# Results for zinc-doped crystals: substitution energy, density of states near the Fermi level and distance to the site's neighbours

For 14 zinc-doped crystals, the table shows the substitution energy, density of states near the Fermi level and distance to the site's neighbours. These were obtained from r2SCAN+rVV10 calculations in the unnamed code.

```
crystal        crystal structure                      defect  substitution energy (eV)  DOS within 0.4 eV of the Fermi level (states/eV per atom)  mean distance to neighbours (Å)
AlIn                      P4/mmm  Zn-doped, cell of 32 atoms                      0.01                                                       0.41                            2.988
Al3Cu2                     P-3m1  Zn-doped, cell of 30 atoms                      1.14                                                       0.24                            2.654
MnAl12                      Im-3  Zn-doped, cell of 26 atoms                      0.21                                                       0.29                            2.751
CuRh2Si                  Heusler  Zn-doped, cell of 32 atoms                     -0.75                                                       0.35                            2.518
Al3Co                     P4/mmm  Zn-doped, cell of 32 atoms                      1.34                                                       0.43                            2.606
Ti                           hcp  Zn-doped, cell of 36 atoms                     -0.33                                                       1.09                            2.863
Fe                           fcc  Zn-doped, cell of 27 atoms                     -0.19                                                       0.82                            2.562
Ti2Al2NiCu2Ir              P-4m2  Zn-doped, cell of 32 atoms                      0.10                                                       0.51                            2.592
FeNi3                 Cu3Au type  Zn-doped, cell of 32 atoms                     -0.13                                                       0.56                            2.498
AlGa8Ni6                     R-3  Zn-doped, cell of 30 atoms                      0.39                                                       0.28                            2.428
ThAl2                cubic Laves  Zn-doped, cell of 24 atoms                      0.30                                                       0.76                            2.809
V3Cu2                     I4/mmm  Zn-doped, cell of 25 atoms                     -0.13                                                       0.71                            2.710
TaAl5Rh4                  P4/mmm  Zn-doped, cell of 40 atoms                      0.95                                                       0.27                            2.580
MgB2                      P6/mmm  Zn-doped, cell of 72 atoms                      1.34                                                       0.20                            2.484
```

The 8 crystals that contain aluminium have a mean substitution energy of 0.55 eV. For the others, the mean is -0.03 eV. The table shows an inverse link. A higher density of states near the Fermi level mostly comes with a lower substitution energy. Zn-doped ThAl2 does not fit the pattern when set beside Zn-doped CuRh2Si. Its density of states near the Fermi level is higher (0.76 states/eV per atom against 0.35 states/eV per atom). Its substitution energy is higher (0.30 eV against -0.75 eV).

Only neutral defects are considered. Atoms removed or added are exchanged with the pure elements.